### Entropy at 298 K and lattice parameter a in a set of crystals of space group Pm-3m that contain phosphorus

We consider 15 crystals of space group Pm-3m that contain phosphorus. Their entropy at 298 K and lattice parameter a were calculated with UPET 0.3.1 at the PET-OMAD-S level and are listed below.

| crystal | entropy at 298 K (J/(K·mol of atoms)) | a (Å) |
|---|---|---|
| La4PSe3 | 40.06 | 6.0148 |
| Sc4AsP3 | 25.12 | 5.2910 |
| Y4PS3 | 28.78 | 5.4945 |
| Sc4Sb3P | 34.60 | 5.6845 |
| La4SbP3 | 43.20 | 6.1295 |
| Y4AsP3 | 29.68 | 5.6421 |
| Sc4As3P | 28.40 | 5.3744 |
| Y4As3P | 32.86 | 5.7172 |
| Y4P3S | 27.83 | 5.5682 |
| Y4SbP3 | 31.98 | 5.7522 |
| Y4Sb3P | 37.98 | 6.0009 |
| La4P3Te | 40.09 | 6.1087 |
| La4As3P | 43.64 | 6.1093 |
| La4P3Se | 38.01 | 6.0032 |
| Zr4PN3 | 23.84 | 4.7595 |

Of the crystals listed, La4As3P has the highest entropy at 298 K, 43.64 J/(K·mol of atoms), and Zr4PN3 the lowest, 23.84 J/(K·mol of atoms). As the lattice parameter a increases, the entropy at 298 K mostly increases too. Not every pair follows this pattern. For Y4SbP3 the lattice parameter a is 5.7522 Å and for Sc4Sb3P it is 5.6845 Å, so Y4SbP3 has the larger lattice parameter a, yet the entropy at 298 K of Y4SbP3, 31.98 J/(K·mol of atoms), is lower than the 34.60 J/(K·mol of atoms) of Sc4Sb3P. A mean entropy at 298 K of 41.00 J/(K·mol of atoms) is found for the 5 crystals that contain lanthanum, compared with 30.11 J/(K·mol of atoms) for the rest.